Calculated values of mean nearest-neighbour distance and work function follow for 12 films with (001) faces. Method: PBEsol. Program: unnamed code.

| crystal | crystal structure | film | mean nearest-neighbour distance (Å) | work function (eV) |
|---|---|---|---|---|
| LaC2(001) | I4/mmm | 13.1 Å | 1.7095 | 4.1 |
| CuPSe(001) | Pnma | 8.0 Å | 2.2170 | 5.1 |
| CoPdSi2(001) | P2_1 | 4.6 Å | 2.3238 | 4.8 |
| FeCo(001) | Imma | 7.9 Å | 2.3781 | 5.0 |
| ReTeS(001) | F-43m | 15.0 Å | 2.4620 | 4.8 |
| NiPd2RuGe2(001) | P-4m2 | 12.8 Å | 2.4675 | 4.8 |
| IrSnSe(001) | P2_1/c | 8.9 Å | 2.4698 | 4.8 |
| TiW(001) | P2_1/m | 5.1 Å | 2.5247 | 3.5 |
| AlCu6Sn(001) | – | 10 Å, Al at the surface | 2.5309 | 4.6 |
| YP(001) | rock salt | 11.2 Å | 2.7639 | 4.1 |
| YSe(001) | rock salt | 14.2 Å | 2.7987 | 2.8 |
| ThSb(001) | – | 13 Å, Sb at the surface | 3.1201 | 3.7 |

The mean nearest-neighbour distance ranges from 1.7095 Å for LaC2(001) to 3.1201 Å for ThSb(001). As a rule, though with exceptions, a crystal with a larger work function here has a smaller mean nearest-neighbour distance. ReTeS(001) and LaC2(001) are an exception. The work function of ReTeS(001), 4.8 eV, exceeds that of LaC2(001), 4.1 eV, yet the mean nearest-neighbour distance of ReTeS(001) is larger: 2.4620 Å against 1.7095 Å.